The table below lists mean nearest-neighbour distance, density of states near the Fermi level and formation energy for 10 crystals that contain cobalt. All values were calculated at the PBE level with SIESTA.

| crystal | structure | mean nearest-neighbour distance (Å) | DOS within 0.2 eV of the Fermi level (states/eV per atom) | formation energy (eV/atom) |
|---|---|---|---|---|
| CaFeCoP2 | I-4m2 | 2.3826 | 0.56 | -0.851 |
| Co2Pd4SiGe2 | Pm | 2.4106 | 0.61 | -0.344 |
| V2Co3Cu3 | C2/m | 2.4428 | 0.67 | 0.011 |
| CoNiSn2 | Pnnm | 2.5959 | 0.64 | -0.041 |
| CoRu | R-3m | 2.5848 | 1.41 | 0.207 |
| Co2Cu2Ru | I4/mmm | 2.4937 | 1.05 | 0.228 |
| CoCu3 | R-3m | 2.5298 | 0.64 | 0.079 |
| FeCoNi5Pd | P4/mmm | 2.4992 | 1.33 | -0.014 |
| CoNiSi2 | Pmn2_1 | 2.2874 | 0.36 | -0.521 |
| CoNiSi2Ge2 | R3m | 2.3932 | 0.25 | -0.208 |

In this table the mean nearest-neighbour distance is largest for CoNiSn2 and smallest for CoNiSi2, with values of 2.5959 Å and 2.2874 Å. A higher density of states near the Fermi level mostly goes with a larger mean nearest-neighbour distance in this set. A counterexample is FeCoNi5Pd against CoNiSn2: its density of states near the Fermi level is higher (1.33 states/eV per atom against 0.64 states/eV per atom), but its mean nearest-neighbour distance of 2.4992 Å is smaller than the 2.5959 Å of CoNiSn2. Another case: with density of states near the Fermi level values of 1.05 states/eV per atom for Co2Cu2Ru and 0.64 states/eV per atom for CoCu3, Co2Cu2Ru has the higher density of states near the Fermi level, while its mean nearest-neighbour distance of 2.4937 Å is smaller than the value of 2.5298 Å found for CoCu3.